### A table of calculated minimum direct gap and surface energy for films with (110) faces

We calculated the minimum direct gap and surface energy of 11 films with (110) faces with PBEsol, using PySCF, and collected the results in the table below.

```
crystal         crystal structure    film  minimum direct gap (eV)  surface energy (J/m²)
Ge2Sb2Te5(110)                P-1  10.1 Å                    0.274                   0.25
In2TeS(110)                Pmn2_1   7.8 Å                    0.722                   0.23
AlSb(110)             zinc blende  10.9 Å                    1.089                   0.62
SnSeS(110)                 I4_1md   5.3 Å                    1.133                   0.36
Al3Sb2P(110)               Cmc2_1  12.5 Å                    1.247                   0.67
BaTe(110)               rock salt  14.8 Å                    1.362                   0.60
SrO(110)                rock salt   9.1 Å                    1.744                   1.32
ZnS(110)              zinc blende   9.5 Å                    2.398                   0.53
AlN(110)              zinc blende   9.3 Å                    2.927                   2.43
PbCl2(110)               fluorite   7.3 Å                    2.944                   0.26
CsBr(110)               CsCl type   9.0 Å                    3.817                   0.16
```

The minimum direct gap and the surface energy did not follow each other in any evident way. The crystals AlN(110) and PbCl2(110) had nearly the same minimum direct gap (2.927 eV and 2.944 eV) but clearly different values of surface energy (2.43 J/m² and 0.26 J/m²). Grouping the crystals showed a mean minimum direct gap of 0.786 eV for the 3 that contain tellurium, against 2.162 eV for all others. Of the crystals listed, CsBr(110) had the largest minimum direct gap (3.817 eV) and Ge2Sb2Te5(110) the smallest (0.274 eV).